The table lists 9 crystals of space group I4/mmm. For each, the density, transverse speed of sound and bulk modulus come from SevenNet-0 calculations run in SevenNet.

| crystal | density (g/cm³) | transverse speed of sound (km/s) | bulk modulus (GPa) |
|---|---|---|---|
| Hf2Nb2C3 | 10.171 | 3.083 | 228.45 |
| Sr4TaNbAl2O12 | 5.811 | 4.151 | 166.30 |
| ThOs2Ge2 | 13.483 | 1.324 | 145.80 |
| Ba3Ru2O7 | 6.712 | 2.403 | 98.50 |
| Ga2Cu2Se3S | 6.098 | 2.485 | 80.57 |
| Cd4Ag5 | 9.371 | 1.183 | 72.84 |
| Sr4Sb2O | 4.689 | 1.835 | 40.31 |
| Sr4Bi2O | 5.779 | 1.517 | 34.89 |
| CsRb3I2Br2 | 3.310 | 0.921 | 11.46 |

Of the crystals in the table, ThOs2Ge2 has the highest density, 13.483 g/cm³, and CsRb3I2Br2 the lowest density, 3.310 g/cm³. There is a tendency for the density to be higher in crystals whose bulk modulus is higher. An exception is Sr4TaNbAl2O12: its bulk modulus is higher than that of Cd4Ag5 (166.30 GPa against 72.84 GPa), yet its density is lower (5.811 g/cm³ against 9.371 g/cm³).